Summary: minimum optical phonon frequency, mean nearest-neighbour distance and maximum zone-centre phonon frequency without LO shift of crystals that contain tungsten

For 18 crystals that contain tungsten I computed the minimum optical phonon frequency, mean nearest-neighbour distance and maximum zone-centre phonon frequency without LO shift with SevenNet-0 in SevenNet 0.13.0. The table gives the results.

\begin{tabular}{lrrrr}
\hline
crystal & structure & min. optical phonon at Γ (cm⁻¹) & mean nearest-neighbour distance (Å) & max. phonon at Γ, no LO shift (cm⁻¹) \\
\hline
HfTi2WO8 & C2/m & -129.6 & 2.0026 & 677.3 \\
WMoO6 & P2\_1/m & -103.1 & 1.8543 & 969.4 \\
WO3 & P6/mmm & -83.0 & 1.9329 & 892.4 \\
Fe8ReW3 & P3m1 & 33.9 & 2.4356 & 444.8 \\
Ni2W3 & P4/mmm & 35.1 & 2.6535 & 238.5 \\
TiTaW2 & Cmm2 & 46.0 & 2.7052 & 226.2 \\
TaW2 & Fmmm & 62.0 & 2.7175 & 162.0 \\
HfW3Mo2N6 & C2/m & 68.3 & 2.1707 & 774.3 \\
Sr2WTeO8 & I-4 & 70.1 & 1.9704 & 851.8 \\
V2W2Si5Ge3 & Pm & 71.8 & 2.5789 & 316.9 \\
TaW6 & C2/m & 77.5 & 2.7285 & 157.7 \\
WMo6 & R-3 & 79.1 & 2.7334 & 165.3 \\
WMoSi4 & Imma & 79.3 & 2.6062 & 359.2 \\
WMo2Si6 & C222 & 82.6 & 2.5505 & 334.7 \\
TiW2CN2 & P-6m2 & 82.8 & 2.1822 & 722.9 \\
Zr2TiWSi4 & Pm & 86.5 & 2.5738 & 381.7 \\
AlFe2W & Heusler & 145.3 & 2.5395 & 320.6 \\
WSi2 & I4/mmm & 192.4 & 2.6242 & 339.3 \\
\hline
\end{tabular}

Of all entries, WMo6 shows the largest mean nearest-neighbour distance, at 2.7334 Å, while the smallest mean nearest-neighbour distance belongs to WMoO6, at 1.8543 Å. The mean nearest-neighbour distance and the maximum zone-centre phonon frequency without LO shift tend to run against each other: a larger mean nearest-neighbour distance mostly comes with a lower maximum zone-centre phonon frequency without LO shift. One exception is WMoSi4: its mean nearest-neighbour distance is larger than that of AlFe2W (2.6062 Å against 2.5395 Å), yet its maximum zone-centre phonon frequency without LO shift is higher (359.2 cm⁻¹ against 320.6 cm⁻¹).

The phonon frequencies below include negative values where the frequency is imaginary. For those structures, this form is not stable.